Films with (110) faces, with calculated ionisation energy, surface energy and band gap

The table listed the ionisation energy, surface energy and band gap of 10 films with (110) faces, calculated with PBEsol in VASP.

| crystal | crystal structure | film | ionisation energy (eV) | surface energy (J/m²) | band gap (eV) |
|---|---|---|---|---|---|
| SnSiO4(110) | C222_1 | 5.1 Å | 8.3 | 0.38 | 2.673 |
| HfTiO4(110) | Pmc2_1 | 10.7 Å | 7.4 | 0.52 | 3.150 |
| SnS2(110) | I-42d | 12.2 Å | 6.5 | 0.59 | 1.505 |
| Li2SiO3(110) | Cmc2_1 | 14.0 Å | 5.9 | 0.99 | 4.393 |
| CdTe(110) | zinc blende | 13.9 Å | 5.3 | 0.27 | 1.202 |
| GaCuSe2(110) | I-42d | 17.7 Å | 5.0 | 0.43 | 0.701 |
| PbS(110) | rock salt | 12.5 Å | 4.6 | 0.40 | 0.970 |
| LiAgTe(110) | half-Heusler | 11.5 Å | 4.3 | 0.30 | 1.094 |
| Sc4GaN5(110) | C2/m | 8.9 Å | 3.5 | 2.69 | 0.802 |
| BaLi4P2(110) | I4_1/amd | 8.2 Å | 3.4 | 0.80 | 0.208 |

The crystals with the higher ionisation energy generally also had the larger band gap. The tendency did not hold for SnSiO4(110) and Li2SiO3(110). With a higher ionisation energy (8.3 eV against 5.9 eV), SnSiO4(110) nevertheless had the smaller band gap of the two (2.673 eV against 4.393 eV). The tendency did not hold for GaCuSe2(110) and LiAgTe(110) either. Of the two, GaCuSe2(110) had the higher ionisation energy (5.0 eV, against 4.3 eV for LiAgTe(110)), and yet the band gap of GaCuSe2(110), 0.701 eV, was smaller than the 1.094 eV of LiAgTe(110). No crystal in the table exceeded SnSiO4(110) in ionisation energy, which came to 8.3 eV, and none fell below BaLi4P2(110), at 3.4 eV. The 3 crystals that contain oxygen had a mean ionisation energy of 7.2 eV, the others a mean of 4.7 eV.